# Calculated ionisation energy and electron affinity of films with (110) faces

I calculated the ionisation energy and electron affinity of 9 films with (110) faces with HSE06 in VASP 6.6.1 and list the results in the table below. The geometries come from an earlier relaxation with PBE, not from the method used for the properties.

| crystal | crystal structure | film | ionisation energy (eV) | electron affinity (eV) |
|---|---|---|---|---|
| ZnSe(110) | zinc blende | 12.2 Å | 6.34 | 3.632 |
| Si(110) | diamond | 13.6 Å, H-capped | 5.07 | 3.491 |
| CdSe(110) | zinc blende | 6.6 Å | 6.23 | 3.884 |
| InAs(110) | zinc blende | 6.6 Å | 5.30 | 4.173 |
| HgSe(110) | zinc blende | 15.5 Å | 5.79 | 5.117 |
| BaTe(110) | rock salt | 12.5 Å | 4.32 | 2.374 |
| YScN2(110) | P4/mmm | 21.3 Å | 3.77 | 2.757 |
| CsH(110) | CsCl type | 5.4 Å | 3.44 | 0.691 |
| CdTe(110) | zinc blende | 9.3 Å | 5.82 | 3.702 |

I find the highest ionisation energy for ZnSe(110) and the lowest for CsH(110), at 6.34 eV and 3.44 eV respectively. As a rule, though not without exceptions, the crystals with a larger electron affinity are also those whose ionisation energy is higher. An exception is found for InAs(110) and ZnSe(110): the electron affinity of InAs(110) is larger (4.173 eV against 3.632 eV), yet its ionisation energy is lower (5.30 eV against 6.34 eV).